The table lists elastic constant C12 and heat capacity at 300 K for 8 crystals of space group P-6m2, calculated with PET-OMAD-S in UPET 0.3.1.

| crystal | C12 (GPa) | isobaric heat capacity at 300 K (J/(K·mol of atoms)) |
|---|---|---|
| ZrTiN2 | 146.50 | 19.1 |
| NbVN2 | 158.67 | 18.1 |
| Al3Rh | 52.78 | 23.2 |
| NiRu2Mo | 218.29 | 23.8 |
| Al3Ag | 72.61 | 23.9 |
| NiIr3 | 195.13 | 24.1 |
| Ta2MoN3 | 192.26 | 19.6 |
| SiC | 103.33 | 14.5 |

In this set, the heat capacity at 300 K does not follow the elastic constant C12 in any clear way.